For 16 crystals of space group C2/m, the volume per atom and formation energy were calculated with PBE, using VASP 6.6.1, and are collected in the table below. The mean atomic mass is simply worked out from the formula, not obtained from the calculations.

| crystal | volume per atom (Å³) | formation energy (eV/atom) | mean atomic mass (u) |
|---|---|---|---|
| V2NiSnO8 | 12.84 | -1.905 | 34 |
| Si3CO8 | 7.97 | -1.731 | 19 |
| Ti5Nb2N7 | 9.95 | -1.535 | 37 |
| ZrTiNb2N4 | 10.88 | -1.390 | 48 |
| HfTiMo2S8 | 19.49 | -0.935 | 56 |
| Ho4CrAs9 | 21.00 | -0.826 | 99 |
| ZrTa4C5 | 11.54 | -0.722 | 88 |
| Ni4Au2Si7 | 14.11 | -0.338 | 63 |
| AlNi5 | 11.17 | -0.271 | 53 |
| Ga6SbPSe4 | 21.05 | -0.268 | 74 |
| BaCoCu9Si4 | 14.60 | -0.156 | 59 |
| AuSbSe2 | 23.88 | -0.070 | 119 |
| Co3Bi2P2 | 17.66 | -0.063 | 94 |
| Nb2V2WMo | 16.34 | -0.062 | 95 |
| NbW2Mo2 | 16.34 | -0.058 | 130 |
| CrFe3 | 11.02 | 0.134 | 55 |

No crystal in the table has a formation energy above that of CrFe3, which is 0.134 eV/atom, and none has one below that of V2NiSnO8, which is -1.905 eV/atom. The formation energy mostly follows the mean atomic mass: crystals with a higher mean atomic mass generally show a higher formation energy. An exception can be seen in Ho4CrAs9 and CrFe3. With a mean atomic mass of 99 u against 55 u, Ho4CrAs9 has the higher mean atomic mass, and still its formation energy is lower: -0.826 eV/atom against 0.134 eV/atom for CrFe3.

PBE usually gives volumes slightly larger than measured, and so densities slightly too low.